Point defects in crystals that contain carbon: defect formation energy, outward shift of the neighbours and maximum shift of a host atom

Calculations with PET-OMat-S+D3(BJ) in UPET were carried out for 14 point defects in crystals that contain carbon. The table lists the resulting defect formation energy, outward shift of the neighbours and maximum shift of a host atom.

\begin{tabular}{lrrrrr}
\hline
crystal & crystal structure & defect & defect formation energy (eV) & mean outward shift of neighbours (Å) & max. shift of a host atom (Å) \\
\hline
Ga2CS & Cm & S-on-C antisite, +3.6\% biaxial strain in the (10-10) plane, cell of 32 atoms & -1.789 & 0.4 & 0.44 \\
HfSiC2 & R3m & Si-on-Hf antisite, cell of 28 atoms & -0.128 & -0.2 & 0.23 \\
Si5GeSnC5 & Cm & Ge-on-Si antisite (next to 3 C and 1 Ge), cell of 36 atoms & 0.737 & 0.1 & 0.08 \\
LiH3CS3 & Pna2\_1 & H vacancy (site 3 of 3), cell of 63 atoms & 1.140 & 0.5 & 1.04 \\
Y6AlGaC2 & Fm-3m & Ga-on-Y antisite, cell of 30 atoms & 1.528 & -0.1 & 0.16 \\
Si3PbC4 & Pmm2 & Pb vacancy, cell of 31 atoms & 2.362 & -0.2 & 0.81 \\
LiC & Immm & Li vacancy, −1.2\% biaxial strain in the (001) plane, cell of 31 atoms & 3.043 & 0.1 & 0.22 \\
SrC2 & I4/mmm & C vacancy, cell of 47 atoms & 3.152 & -0.4 & 0.42 \\
Si4PbC5 & I-4 & C vacancy (4-fold site), cell of 29 atoms & 3.729 & 0.1 & 0.05 \\
Al2CS & R3m & Al vacancy (4-fold site), −2\% biaxial strain in the (0001) plane, cell of 27 atoms & 3.981 & 0.4 & 0.37 \\
TiSiC2 & P6\_3mc & C-on-Si antisite, cell of 32 atoms & 4.677 & -0.2 & 0.30 \\
CaC2 & I4/mmm & Ca vacancy, cell of 47 atoms & 6.275 & 0.1 & 0.32 \\
SnC & P6\_3mc & Sn vacancy (site 1 of 3), cell of 35 atoms & 6.456 & 0.2 & 0.20 \\
Si5SnC6 & P3m1 & Si vacancy (site 3 of 5), cell of 47 atoms & 7.064 & 0.2 & 0.20 \\
\hline
\end{tabular}

No clear relation between the maximum shift of a host atom and the defect formation energy was found in this table. The largest maximum shift of a host atom in the table belonged to the H vacancy in LiH3CS3, at 1.04 Å, and the smallest to the C vacancy in Si4PbC5, at 0.05 Å.

The energies listed were for neutral defects, referenced to the pure elements as the source and sink of atoms.